Survey of formation energy, density and bulk modulus across crystals that contain gallium

Calculations with SevenNet-0+D3(BJ) in SevenNet 0.13.0 give the formation energy, density and bulk modulus of 10 crystals that contain gallium. The table collects the results.

| crystal | structure | formation energy (eV/atom) | density (g/cm³) | bulk modulus (GPa) |
|---|---|---|---|---|
| Ga4TeSe2S | P3m1 | -0.5205 | 4.946 | 28.1 |
| GaIn3Se2S2 | Pm | -0.5592 | 4.924 | 31.9 |
| Ga3InSe2S2 | Pm | -0.6195 | 4.608 | 29.2 |
| GaInS2 | R3m | -0.6366 | 4.381 | 35.5 |
| ScGa2Cu3O6 | C2/m | -1.7076 | 5.588 | 142.0 |
| AlGaCu2O4 | C2/m | -1.7493 | 5.671 | 169.8 |
| Sc5GaN6 | C2/m | -1.8131 | 4.807 | 220.0 |
| GaBP2O8 | P-4 | -2.2354 | 3.040 | 41.9 |
| Y2GaInO6 | P-6m2 | -2.7391 | 5.631 | 155.9 |
| LuAl2GaO6 | C2/m | -2.9303 | 5.726 | 151.8 |

Crystals with a higher formation energy tend to have a lower bulk modulus. The rule is not strict. Not every pair follows this. Sc5GaN6 has a formation energy of -1.8131 eV/atom, and LuAl2GaO6 one of -2.9303 eV/atom. The bulk modulus of Sc5GaN6 is higher, however, at 220.0 GPa compared with 151.8 GPa. AlGaCu2O4 and GaBP2O8 also run against the tendency. With -1.7493 eV/atom, the formation energy of AlGaCu2O4 is higher than the -2.2354 eV/atom of GaBP2O8. The bulk modulus of AlGaCu2O4, at 169.8 GPa, is higher than that of GaBP2O8, at 41.9 GPa. On average, the bulk modulus is 31.2 GPa for the 4 crystals that contain sulfur, and 146.9 GPa for the rest.